We calculated the minimum direct gaps for 10 crystals of space group P3m1 and collected the results in the table below. The method was HSE06, and the program was VASP 6.6.1. The structures used here came from an earlier relaxation with r2SCAN. The mean atomic mass depended only on the formula, so it was not part of the calculated results.

```
crystal      minimum direct gap (eV)  mean atomic mass (u)
AlIn2SbP2                      0.938                  73.4
Ca2Mg4Bi3P                     1.051                  83.5
Zn2SeS                         2.646                  60.4
AlB2N3                         5.728                  15.1
Si4GeSn                        0.937                  50.6
Zr2HfSiC4                      1.980                  54.6
Al3SbP2                        1.485                  44.1
Cd4Hg2TeSe5                    0.214                 114.4
KMgBiH6                        3.906                  30.9
GaAlSb2                        0.869                  85.1
```

The mean atomic mass and the minimum direct gap tended to move in opposite directions. Crystals whose mean atomic mass was higher mostly had a minimum direct gap that was smaller. The trend did not hold for every pair. Ca2Mg4Bi3P had the higher mean atomic mass (83.5 u against 50.6 u), yet its minimum direct gap (1.051 eV) was larger than that of Si4GeSn (0.937 eV). Looking down the minimum direct gap column, we found the largest value for AlB2N3 (5.728 eV) and the smallest for Cd4Hg2TeSe5 (0.214 eV).